Crystals of three elements and their calculated density and mean nearest-neighbour distance

The following values are calculated, not measured: density and mean nearest-neighbour distance for 11 crystals of three elements, obtained with r2SCAN in the unnamed plane-wave code. The mean atomic mass requires no calculation beyond the formula itself.

| crystal | structure | mean atomic mass (u) | density (g/cm³) | mean nearest-neighbour distance (Å) |
|---|---|---|---|---|
| TiAlC2 | R-3m | 24.7 | 4.133 | 2.1476 |
| Nb2CuIr | Pmm2 | 110.4 | 11.882 | 2.7325 |
| Ga4AsP3 | Amm2 | 55.8 | 4.448 | 2.3703 |
| Mg3SbAs | Cmme | 53.9 | 3.446 | 2.7119 |
| Al3Ni2Ag3 | P4mm | 65.2 | 7.470 | 2.5790 |
| In2Ag9Bi | P2/m | 117.5 | 10.225 | 2.9363 |
| ZrTi3S8 | Cmmm | 40.9 | 3.304 | 2.3874 |
| TaNbGe2 | P-6m2 | 104.8 | 7.951 | 2.5484 |
| VIr4W3 | Imm2 | 171.4 | 19.300 | 2.6264 |
| CoNiSi4 | Fd-3m | 38.3 | 5.032 | 2.2942 |
| In2AuSb3 | Imm2 | 132.0 | 6.630 | 2.7257 |

The mean atomic mass and the density broadly rise together. Crystals with a higher mean atomic mass mostly also have a higher density. An exception is Mg3SbAs: its mean atomic mass (53.9 u) is higher than that of CoNiSi4 (38.3 u), yet its density (3.446 g/cm³) is lower than that of CoNiSi4 (5.032 g/cm³). Although its atoms are heavier, Mg3SbAs is the less dense of the two. The reason is its larger volume per atom, 25.986 Å³ compared with 12.648 Å³ for CoNiSi4, since density is mean atomic mass over volume per atom. Of the crystals listed, VIr4W3 has the highest density, at 19.300 g/cm³, while ZrTi3S8 has the lowest, at 3.304 g/cm³.